## Minimum direct gaps of crystals that contain oxygen: calculated values

For 9 crystals that contain oxygen I computed the minimum direct gaps with PBE+D3(BJ) in GPAW 26.7.0. The table gives the results. I used structures that had been relaxed beforehand with PBE. The mean atomic mass is not a calculated result but follows from the formula.

| crystal | structure | minimum direct gap (eV) | mean atomic mass (u) |
|---|---|---|---|
| MgZnO2 | R-3m | 2.7 | 30.4 |
| MgGa2O4 | Imma | 2.4 | 32.5 |
| GeO2 | Fd-3m | 2.4 | 34.9 |
| LiInO2 | I4_1/amd | 2.4 | 38.4 |
| BiSbO4 | Cmmm | 1.8 | 65.8 |
| SnSiO4 | P-42_1m | 1.8 | 35.1 |
| SnPbO3 | R32 | 1.4 | 74.8 |
| GeSnO4 | P2_12_12 | 0.8 | 42.6 |
| SnO2 | rutile | 0.5 | 50.2 |

In general, where the minimum direct gap is larger, the mean atomic mass tends to be lower. This does not hold for BiSbO4 and GeSnO4. With 1.8 eV against 0.8 eV, BiSbO4 has the larger minimum direct gap, yet its mean atomic mass is higher: 65.8 u against 42.6 u.